Entropy at 298 K, Grüneisen parameter and product of resistivity and mean free path of crystals that contain aluminium: calculated values

Please find below the entropy at 298 K, Grüneisen parameter and product of resistivity and mean free path of 9 crystals that contain aluminium, which I calculated with PBEsol in VASP 6.6.1.

```
crystal             entropy at 298 K (J/(K·mol of atoms))  Grüneisen parameter at 300 K  resistivity × mean free path (×10⁻¹⁶ Ω m²)
AlAg (P4/mmm)                                        37.4                          2.59                                         8.0
Al3Cu (Cu3Au type)                                   31.2                          2.43                                         6.1
TiAlNi2 (Heusler)                                    29.2                          1.88                                         8.9
TaAl3 (P4/mmm)                                       28.5                          1.75                                        11.3
Al3Cu2 (P-3m1)                                       28.3                          1.89                                        13.1
TiAlCu (I4mm)                                        27.9                          1.67                                        12.5
LuAl3 (Cu3Au type)                                   27.8                          1.61                                        12.4
TiAlNiRu (P4mm)                                      26.5                          1.76                                        17.0
TaAl3 (I4/mmm)                                       24.0                          1.56                                        50.0
```

The product of resistivity and mean free path and the entropy at 298 K tend to move in opposite directions: crystals with a larger product of resistivity and mean free path mostly show a lower entropy at 298 K. An exception can be seen in Al3Cu2, whose product of resistivity and mean free path (13.1 ×10⁻¹⁶ Ω m²) is larger than that of LuAl3 (12.4 ×10⁻¹⁶ Ω m²), while its entropy at 298 K (28.3 J/(K·mol of atoms)) is higher than that of LuAl3 (27.8 J/(K·mol of atoms)). In the table, TaAl3 (I4/mmm) has the largest product of resistivity and mean free path and Al3Cu the smallest product of resistivity and mean free path, with values of 50.0 ×10⁻¹⁶ Ω m² and 6.1 ×10⁻¹⁶ Ω m² respectively.